The values below are outward shift of the neighbours, maximum shift of a host atom and defect formation energy of 9 point defects in crystals that contain nitrogen, computed with PET-OMat-S as implemented in UPET 0.3.1.

| crystal | crystal structure | defect | mean outward shift of neighbours (Å) | max. shift of a host atom (Å) | defect formation energy (eV) |
|---|---|---|---|---|---|
| Zr2HfTi2N5 | C2/m | Hf-on-Zr antisite, cell of 30 atoms | -0.03 | 0.0 | -0.1 |
| Ga4PN3 | P3m1 | Ga-on-P antisite, cell of 32 atoms | 0.07 | 0.1 | 1.1 |
| TiTaWN3 | P3m1 | N vacancy (next to 3 Ta and 3 W), cell of 23 atoms | -0.01 | 0.0 | 2.4 |
| ZrTiN2 | R-3m | N vacancy (next to 6 Ti), cell of 31 atoms | 0.10 | 0.1 | 2.6 |
| Y4AlInN6 | P3m1 | In-on-Y antisite (site 4 of 4), cell of 36 atoms | -0.03 | 0.2 | 3.9 |
| Al2Ga3P4N | R3m | N-on-Al antisite (next to 4 P), cell of 30 atoms | -0.25 | 0.4 | 4.1 |
| Al2GaN3 | P3m1 | Al vacancy (site 2 of 4), cell of 47 atoms | 0.21 | 0.2 | 8.6 |
| Al3Ga2InN6 | P3m1 | Al vacancy (site 3 of 3), cell of 35 atoms | 0.31 | 0.3 | 8.7 |
| AlN | wurtzite | N-on-Al antisite, cell of 36 atoms | 0.04 | 0.2 | 12.3 |

Where the defect formation energy is higher, the maximum shift of a host atom is usually larger too. Compare the N-on-Al antisite in AlN and the N-on-Al antisite in Al2Ga3P4N: the defect formation energy is 12.3 eV for the N-on-Al antisite in AlN and 4.1 eV for the N-on-Al antisite in Al2Ga3P4N, yet the maximum shift of a host atom of the N-on-Al antisite in AlN, 0.2 Å, is smaller than that of the N-on-Al antisite in Al2Ga3P4N, 0.4 Å. Of all entries, the N-on-Al antisite in AlN has the highest defect formation energy, 12.3 eV, and the Hf-on-Zr antisite in Zr2HfTi2N5 the lowest, -0.1 eV.